Calculated with LDA in VASP, the distance to the site's neighbours and change in volume per atom of 9 point defects in crystals that contain tin are collected in the table below.

\begin{tabular}{lrrrr}
\hline
crystal & crystal structure & defect & mean distance to neighbours (Å) & change in volume (\%) \\
\hline
SnS2 & CdI2 type & Rh-doped, cell of 27 atoms & 2.355 & -4.4 \\
Si3Sn & R3m & Ga-doped, cell of 28 atoms & 2.365 & -2.1 \\
Si5Sn & C2/m & Al-doped, cell of 36 atoms & 2.422 & -1.0 \\
Ge3Sn & Pmn2\_1 & 4.17\% P & 2.510 & -0.2 \\
Si2GeSn & P-4m2 & 12.5\% Pb, +2.4\% biaxial strain in the (001) plane & 2.615 & 0.4 \\
MgSnTeS & R3m & Se-doped, cell of 52 atoms & 2.725 & 0.5 \\
Mg2SnPCl3 & P4/mmm & S-doped, cell of 28 atoms & 2.740 & 1.4 \\
Hf2SnC & P6\_3/mmc & S-doped, cell of 32 atoms & 2.406 & 1.6 \\
CuSn & NiAs type & 12.5\% Au & 2.714 & 3.2 \\
\hline
\end{tabular}

Change in volume per atom and distance to the site's neighbours tend to rise together here: a larger distance to the site's neighbours mostly comes with a larger change in volume per atom. One exception is Si2GeSn with 12.5% Pb: its distance to the site's neighbours is larger than that of S-doped Hf2SnC (2.615 Å against 2.406 Å), yet its change in volume per atom is smaller (0.4 % against 1.6 %).